Values of density of states near the Fermi level, density and volume per atom in crystals that contain lanthanum

For 7 crystals that contain lanthanum, the density of states near the Fermi level, density and volume per atom were calculated with PBE in SIESTA and are given below.

\begin{tabular}{lrrrr}
\hline
crystal & structure & DOS within 0.2 eV of the Fermi level (states/eV per atom) & density (g/cm³) & volume per atom (Å³) \\
\hline
LaZrGa2Pb2 & Amm2 & 0.65 & 8.31 & 26.11 \\
LaCdCuPd & F-43m & 0.55 & 8.22 & 21.27 \\
La2Pd2Pb & P4/mbm & 0.65 & 8.96 & 25.88 \\
La2NiPdSi4 & Amm2 & 0.42 & 5.96 & 19.35 \\
LiLaPbP2 & Pmmm & 0.30 & 6.10 & 22.59 \\
Ba3La2Bi3 & P-4m2 & 1.18 & 6.63 & 41.22 \\
RbLaBi & I4/mmm & 0.65 & 5.38 & 44.58 \\
\hline
\end{tabular}

Where the volume per atom is larger, the density of states near the Fermi level is usually higher too. LiLaPbP2 and LaCdCuPd do not follow this: LiLaPbP2 has the larger volume per atom (22.59 Å³ against 21.27 Å³), but its density of states near the Fermi level is lower (0.30 states/eV per atom against 0.55 states/eV per atom). Of the entries, 3 contain palladium. Their mean volume per atom is 22.17 Å³, compared with 33.62 Å³ for the remainder. The largest volume per atom belongs to RbLaBi and the smallest volume per atom to La2NiPdSi4.